### Calculated values of maximum atomic spin moment and density of states near the Fermi level across point defects in crystals that contain indium

For 8 point defects in crystals that contain indium, we calculated the maximum atomic spin moment and density of states near the Fermi level with r2SCAN, using the unnamed code, and the results are collected in the table below. The crystal structures used here had been relaxed beforehand with a different method, PBEsol.

```
crystal     crystal structure                                     defect  max. spin moment of an atom (μB)  DOS within 0.4 eV of the Fermi level (states/eV per atom)
MnInPd2Rh2                 Pm                                     25% Au                               4.0                                                        0.7
MnInNi2               Heusler               In vacancy, cell of 31 atoms                               3.9                                                        0.6
MnInO3               P6_3/mmc  O vacancy (4-fold site), cell of 29 atoms                               3.5                                                        0.1
In5As3N2                  R3m                 Fe-doped, cell of 30 atoms                               3.5                                                        0.2
In2FeS4                spinel                  O-doped, cell of 28 atoms                               3.2                                                        0.2
In2Ni6BiSb               Pmm2                                   8.33% Mn                               3.2                                                        0.5
Ti5In2CoN2             I4/mmm                                      5% Zr                               1.4                                                        0.7
In2CuO4                spinel          Li interstitial, cell of 29 atoms                               0.6                                                        0.2
```

The maximum atomic spin moment ranges from 0.6 μB for the Li interstitial in In2CuO4 up to 4.0 μB for MnInPd2Rh2 with 25% Au. The density of states near the Fermi level does not follow the maximum atomic spin moment in any evident way across this set. Of the entries, 3 crystals contain manganese, and their mean maximum atomic spin moment is 3.8 μB, whereas the remaining crystals average 2.4 μB.